This table brings together 15 crystals of space group P3m1 that contain sulfur and reports their volume per atom and formation energy, which we compute with PBEsol+D3 in SIESTA 5.4.2.

```
crystal	volume per atom (Å³)	formation energy (eV/atom)
In4Se3S	27.467	-0.55
Zn2SeS	20.761	-0.66
Ga4Se3S	22.970	-0.64
Hg2SeS	26.876	-0.22
Zn4TeS3	20.610	-0.71
Sn4Te3SeS4	25.080	-0.33
Ga2In2Se3S	25.731	-0.56
Mg4TeS3	24.786	-1.33
Cd2SeS	26.061	-0.61
In4Te2SeS	31.332	-0.40
MgCd3Se2S2	25.076	-0.81
Ga4Te2SeS	26.263	-0.44
Al4Te2SeS	26.685	-0.50
Mg2SeS	24.259	-1.37
CdHgSeS	25.571	-0.47
```

Zn4TeS3 has the smallest volume per atom of the set and In4Te2SeS the largest, with 20.610 Å³ and 31.332 Å³. On the whole, the volume per atom grows with the formation energy: where the formation energy is higher, the volume per atom is mostly larger too. Sn4Te3SeS4 and In4Se3S run against this trend: Sn4Te3SeS4 has the higher formation energy (-0.33 eV/atom against -0.55 eV/atom), yet its volume per atom is smaller, 25.080 Å³ against 27.467 Å³. The volume per atom shows no steady trend as one element descends its group: Al4Te2SeS 26.685 Å³, Ga4Te2SeS 26.263 Å³, In4Te2SeS 31.332 Å³.

Calculations of this kind do not show whether all of these crystals can be made, and some of them exist only on paper.